## Table of gap between filled and empty levels and maximum atomic spin moment, point defects in crystals that contain nitrogen

The table lists 9 point defects in crystals that contain nitrogen with their gap between filled and empty levels and maximum atomic spin moment, calculated with r2SCAN in Quantum ESPRESSO 7.5. Prior to these calculations, all structures had been relaxed with PBEsol.

| crystal | crystal structure | defect | gap between filled and empty levels (eV) | max. spin moment of an atom (μB) |
|---|---|---|---|---|
| ScAlN2 | P3m1 | Cu interstitial, cell of 37 atoms | 0.466 | 0.1 |
| AlN | zinc blende | Cd-doped, cell of 32 atoms | 0.000 | 0.1 |
| TiPN3 | Amm2 | P vacancy, cell of 29 atoms | 0.424 | 0.3 |
| Si3N4 | P31c | N interstitial, cell of 29 atoms | 1.276 | 0.3 |
| CsCSN | Pnma | B-doped, cell of 32 atoms | 0.988 | 0.3 |
| NaNO2 | Imm2 | Zr-doped, cell of 32 atoms | 0.429 | 0.3 |
| TiSiN2O | Cc | 16.7% Cl | 0.324 | 0.4 |
| Sc3AlN4 | Pm-3m | O interstitial, cell of 33 atoms | 0.254 | 0.4 |
| Zr2N2O | Immm | 25% V, +3% biaxial strain in the (100) plane | 0.825 | 0.8 |

In this set, the maximum atomic spin moment and the gap between filled and empty levels appear unrelated.